Comparing effective electron mass, effective hole mass and band gap in crystals of three elements

Each row is one of 8 crystals of three elements, with its effective electron mass, effective hole mass and band gap as calculated with WC in ABINIT. Just so it's clear where the structures come from, they had been relaxed with r2SCAN beforehand, not with the method used for these values.

```
crystal         structure  electron mass (mₑ)  hole mass (mₑ)  band gap (eV)
MgZn3O4              P3m1                0.20            0.63          1.107
KPbCl3   cubic perovskite                0.26            0.19          1.946
Ga2BP3               Imm2                0.33            0.24          0.738
ScInN2             Pmn2_1                0.34            1.10          1.498
CsAu3S2             P-3m1                0.36            0.55          2.015
CsLi3S2             P-3m1                0.43            2.55          2.616
CsCu3S2             P-3m1                0.45            0.66          1.564
HfSiO4            P-42_1m                1.49            2.15          3.068
```

If we look down the band gap column, HfSiO4 has the largest band gap, 3.068 eV, while Ga2BP3 has the smallest band gap, 0.738 eV. There's a trend here: go to a larger effective electron mass and the band gap tends to be larger too. One exception is ScInN2 against KPbCl3: ScInN2 has the larger effective electron mass (0.34 mₑ against 0.26 mₑ), yet its band gap is smaller, 1.498 eV against 1.946 eV.